**Calculated minimum optical phonon frequency, volume per atom and formation energy of crystals that contain niobium**

In this example we look at 10 crystals that contain niobium. For each of them the table gives the minimum optical phonon frequency, volume per atom and formation energy, all calculated with PBE using Quantum ESPRESSO.

\begin{tabular}{lrrr}
\hline
crystal & min. optical phonon at Γ (cm⁻¹) & volume per atom (Å³) & formation energy (eV/atom) \\
\hline
CaNbO3 (cubic perovskite) & -90.8 & 13.0 & -2.734 \\
Li2TaNbO6 (P4/mmm) & -235.9 & 12.4 & -2.477 \\
NbVO5 (Pmn2\_1) & 40.3 & 13.6 & -2.460 \\
NbPO5 (P4/nmm) & 51.1 & 12.6 & -2.450 \\
Ti3NbN4 (P4/mmm) & 148.8 & 9.9 & -1.550 \\
HfNbC2 (P4/mmm) & 185.6 & 11.9 & -0.804 \\
NbAlRu2 (P4/mmm) & 152.0 & 14.8 & -0.575 \\
Nb3Sb (Pm-3n) & 104.4 & 18.5 & -0.288 \\
TaNb3 (Fm-3m) & 144.4 & 18.2 & -0.002 \\
KNbH3 (cubic perovskite) & 176.2 & 12.6 & 0.233 \\
\hline
\end{tabular}

If we sort the table by minimum optical phonon frequency, HfNbC2 comes out on top with 185.6 cm⁻¹, and Li2TaNbO6 sits at the bottom with -235.9 cm⁻¹. The formation energy and the minimum optical phonon frequency generally go up together here: where the formation energy is higher, the minimum optical phonon frequency is usually higher too. We should not expect the rule to hold for every pair. For TaNb3 and HfNbC2, the formation energy values are -0.002 eV/atom and -0.804 eV/atom, so TaNb3 has the higher one, but the minimum optical phonon frequency values are 144.4 cm⁻¹ and 185.6 cm⁻¹, and the minimum optical phonon frequency of TaNb3 is lower. A second exception comes from Nb3Sb and Ti3NbN4. Of the two, Nb3Sb has the higher formation energy, -0.288 eV/atom against -1.550 eV/atom, yet its minimum optical phonon frequency of 104.4 cm⁻¹ is lower than the 148.8 cm⁻¹ of Ti3NbN4. Among the crystals listed, 4 contain oxygen. Their minimum optical phonon frequency averages -58.8 cm⁻¹, compared with 151.9 cm⁻¹ for the others. Li2TaNbO6 and NbPO5 are close in formation energy, at -2.477 eV/atom and -2.450 eV/atom, but they differ clearly in minimum optical phonon frequency, which is -235.9 cm⁻¹ for Li2TaNbO6 and 51.1 cm⁻¹ for NbPO5.

In this table a negative phonon frequency should be read as an imaginary one. When a structure has an imaginary frequency, it is not stable in this form.